The density of states near the Fermi level, substitution energy, distance to the site's neighbours and change in volume per atom of 10 cobalt-doped crystals fill the table below. None of these numbers is measured. VASP computes them all with PBE.

| crystal | crystal structure | defect | DOS within 0.4 eV of the Fermi level (states/eV per atom) | substitution energy (eV) | mean distance to neighbours (Å) | change in volume (%) |
|---|---|---|---|---|---|---|
| NiSi2 | fluorite | Co-doped, cell of 24 atoms | 0.26 | -0.6 | 2.321 | -1.108 |
| FeB4 | Pnnm | Co-doped, cell of 40 atoms | 0.36 | 0.7 | 2.152 | 0.048 |
| PdSbTe | P2_13 | Co-doped, cell of 24 atoms | 0.48 | 0.6 | 2.605 | -2.068 |
| AlNi | R-3m | Co-doped, cell of 32 atoms | 0.55 | 0.4 | 2.613 | -0.144 |
| PdSe2 | Pa-3 | Co-doped, cell of 24 atoms | 0.59 | 0.0 | 2.439 | -2.568 |
| Ni5Te8 | P-3m1 | Co-doped, cell of 26 atoms | 0.60 | 0.0 | 2.622 | 0.407 |
| MnPd | CsCl type | Co-doped, cell of 32 atoms | 0.69 | 0.9 | 2.660 | -0.761 |
| FePd | R-3m | Co-doped, cell of 32 atoms | 0.98 | 0.0 | 2.685 | -0.230 |
| IrRu | R-3m | Co-doped, cell of 32 atoms | 1.02 | 0.4 | 2.684 | -0.789 |
| Ni3Pt | Cu3Au type | Co-doped, cell of 32 atoms | 1.52 | 0.4 | 2.523 | -1.265 |

- No crystal here has a distance to the site's neighbours above that of Co-doped FePd, 2.685 Å, and none falls below that of Co-doped FeB4, 2.152 Å.
- Crystals with a higher density of states near the Fermi level mostly have a larger distance to the site's neighbours as well.
- The trend does not hold for Co-doped Ni3Pt and Co-doped Ni5Te8. The density of states near the Fermi level of Co-doped Ni3Pt (1.52 states/eV per atom) exceeds that of Co-doped Ni5Te8 (0.60 states/eV per atom), while the distance to the site's neighbours of Co-doped Ni3Pt (2.523 Å) is smaller than the 2.622 Å of Co-doped Ni5Te8.
- Co-doped PdSe2 likewise defies the tendency when set against Co-doped PdSbTe. Its density of states near the Fermi level reaches 0.59 states/eV per atom, while Co-doped PdSbTe stops at 0.48 states/eV per atom. Yet the distance to the site's neighbours of Co-doped PdSe2, 2.439 Å, is smaller than that of Co-doped PdSbTe, 2.605 Å.

The defects carry no charge. Their energies treat atoms as exchanged with the pure elements.